## Minimum direct gaps of crystals that contain chromium

The table below gives the calculated minimum direct gaps of 6 crystals that contain chromium, obtained with LDA+U in VASP. Relaxation of the structures had been done with PBEsol ahead of these runs. Note on the columns: the mean atomic mass is taken from the formula, not calculated.

\begin{tabular}{lrrr}
\hline
crystal & structure & mean atomic mass (u) & minimum direct gap (eV) \\
\hline
CrAg6GeS8 & Pm & 64.3 & 0.624 \\
CrAg2O4 & Cmcm & 47.4 & 1.129 \\
ZnCr2O4 & I4\_1/amd & 33.3 & 2.566 \\
Li2CrO4 & Cmcm & 18.6 & 2.586 \\
MgCr2O4 & I4\_1/amd & 27.5 & 2.695 \\
K2CrO4 & Cmcm & 27.7 & 3.243 \\
\hline
\end{tabular}

The mean atomic mass generally runs against the minimum direct gap: where one is larger, the other is usually lower. One exception is K2CrO4, whose minimum direct gap of 3.243 eV is larger than the 2.586 eV of Li2CrO4, whilst its mean atomic mass, 27.7 u, is higher than 18.6 u. The largest minimum direct gap belongs to K2CrO4 (3.243 eV), the smallest minimum direct gap to CrAg6GeS8 (0.624 eV).